## Net spin moment per atom and density of states near the Fermi level for a set of crystals of space group P2/m

Here you will find 8 crystals of space group P2/m with their net spin moment per atom and density of states near the Fermi level, each value calculated using LDA as implemented in SIESTA. Structures were relaxed with PBE+D3(BJ) first, and the properties were then calculated on those fixed structures with a different method.

| crystal | net moment per atom (μB) | DOS within 0.2 eV of the Fermi level (states/eV per atom) |
|---|---|---|
| TiVS4 | 0.000 | 0.583 |
| VBiS4 | 0.000 | 0.363 |
| VSnS4 | 0.102 | 0.474 |
| VSnSe4 | 0.104 | 0.568 |
| VAlTe4 | 0.122 | 0.624 |
| HfVS4 | 0.162 | 0.535 |
| HfVSe4 | 0.184 | 0.528 |
| VPtSe2S2 | 0.186 | 0.462 |

The 3 crystals that contain selenium have a mean net spin moment per atom of 0.158 μB. The others average 0.077 μB. In this table the net spin moment per atom and the density of states near the Fermi level show no clear relation to each other.